## Crystals that contain tungsten, basal-plane phonon-limited resistivity at 300 K, volume per atom, basal-plane product of resistivity and mean free path and basal-plane Drude plasma energy

Here are calculated basal-plane phonon-limited resistivity at 300 K, volume per atom, basal-plane product of resistivity and mean free path and basal-plane Drude plasma energy for 9 crystals that contain tungsten. The calculations were done with PBEsol in the unnamed plane-wave code.

<table>
<tr><th>crystal</th><th>structure</th><th>basal-plane phonon-limited resistivity at 300 K (μΩ cm)</th><th>volume per atom (Å³)</th><th>basal-plane product of resistivity and mean free path (×10⁻¹⁶ Ω m²)</th><th>basal-plane Drude plasma energy (eV)</th></tr>
<tr><td>W2SiC</td><td>P-6m2</td><td>25</td><td>12.4</td><td>19.21</td><td>3.7</td></tr>
<tr><td>PtWMo2</td><td>P4/mmm</td><td>13</td><td>15.2</td><td>5.92</td><td>7.6</td></tr>
<tr><td>HfWC2</td><td>P-3m1</td><td>67</td><td>11.6</td><td>13.56</td><td>3.9</td></tr>
<tr><td>TaWSi2Ge2</td><td>P4/mmm</td><td>13</td><td>14.6</td><td>17.29</td><td>4.4</td></tr>
<tr><td>WGe</td><td>WC type</td><td>22</td><td>15.6</td><td>28.19</td><td>3.0</td></tr>
<tr><td>W2SiB</td><td>P-6m2</td><td>48</td><td>12.9</td><td>11.30</td><td>4.4</td></tr>
<tr><td>WMo2</td><td>P4/mmm</td><td>6</td><td>15.4</td><td>6.72</td><td>8.0</td></tr>
<tr><td>WMoB</td><td>P3m1</td><td>14</td><td>12.7</td><td>12.25</td><td>4.9</td></tr>
<tr><td>TiW3</td><td>P4/mmm</td><td>6</td><td>15.5</td><td>6.67</td><td>7.4</td></tr>
</table>

I see a general tendency for a higher basal-plane phonon-limited resistivity at 300 K to go with a smaller volume per atom. One case against the trend: for WGe the basal-plane phonon-limited resistivity at 300 K is 22 μΩ cm and the volume per atom is 15.6 Å³, for PtWMo2 the basal-plane phonon-limited resistivity at 300 K is 13 μΩ cm and the volume per atom is 15.2 Å³. The higher basal-plane phonon-limited resistivity at 300 K here comes with the larger volume per atom. The largest volume per atom in the table belongs to WGe (15.6 Å³), the smallest to HfWC2 (11.6 Å³).